I calculated the formation energy and volume per atom of 14 crystals that contain silicon with PET-OMAD-S, using UPET, and the values are collected in the table below.

```
crystal            formation energy (eV/atom)  volume per atom (Å³)
Si3Ge7C2 (Cm)                           0.346                  17.9
Si2Ge3Sn2C (R3m)                        0.259                  21.3
HfSi2Ge2C (Cm)                          0.140                  17.6
Si2GeP4 (P2_1/m)                        0.124                  21.7
Si4Ge6SnPb (C222)                       0.105                  23.9
LaMg3Si2 (P6/mmm)                      -0.183                  21.5
Hf2SiGeTe8 (Pmmm)                      -0.187                  30.2
WMoSi3Ge (P4mm)                        -0.409                  13.7
ScVSiGe (P2_1)                         -0.590                  15.5
PdPtSiGe (Cm)                          -0.602                  15.3
Si2GeN4 (Imma)                         -0.777                   8.8
LaSi (Pnma)                            -0.778                  24.8
Zr2SiC (R-3m)                          -0.819                  15.8
Ca4SiI3Br (P-43m)                      -1.091                  39.4
```

I can't find any clear relation between volume per atom and formation energy in this table. The 10 crystals that contain germanium have a mean volume per atom of 18.6 Å³. For the others it is 25.4 Å³. Of all the crystals here, Ca4SiI3Br has the largest volume per atom, 39.4 Å³, and Si2GeN4 the smallest volume per atom, 8.8 Å³.